Worked example: maximum gap near the Fermi level, change in volume per atom and distance to the site's neighbours for point defects in crystals that contain silicon

We consider 10 point defects in crystals that contain silicon. For each of them, maximum gap near the Fermi level, change in volume per atom and distance to the site's neighbours were calculated with PBEsol, using the unnamed code.

| crystal | crystal structure | defect | max. gap near the Fermi level (eV) | change in volume (%) | mean distance to neighbours (Å) |
|---|---|---|---|---|---|
| SiGe5N8 | Cc | S-doped, cell of 28 atoms | 2.3 | 3.42 | 2.294 |
| In2SiGeO7 | Cm | Sb-doped, cell of 44 atoms | 2.1 | 2.38 | 1.926 |
| Si3SnO8 | Immm | Bi-doped, cell of 48 atoms | 1.6 | 1.99 | 2.111 |
| TiSi3O8 | P2/m | Nb-doped, cell of 48 atoms | 1.1 | 0.85 | 1.968 |
| SiC | P6_3mc | 12.5% O | 0.3 | 0.61 | 1.859 |
| SiO2 | P6_322 | Ge-doped, cell of 36 atoms | 5.1 | 0.54 | 1.732 |
| SiGeO4 | C2 | N-doped, cell of 36 atoms | 2.3 | 0.41 | 1.701 |
| ZrHfSiGeO8 | I-4 | Nb-doped, cell of 48 atoms | 3.1 | −0.54 | 2.170 |
| ZrSiO4 | Imm2 | 25% Sb, −1.5% biaxial strain in the (110) plane | 2.9 | −1.21 | 1.965 |
| CdCu2SiTe4 | I-42m | As-doped, cell of 32 atoms | 0.4 | −1.53 | 2.406 |

Look at the column for the maximum gap near the Fermi level. Its largest entry, 5.1 eV, is that of Ge-doped SiO2. Its smallest entry, 0.3 eV, is that of SiC with 12.5% O. Plotting the maximum gap near the Fermi level against the distance to the site's neighbours would give a scattered picture. In this table the two show no clear connection.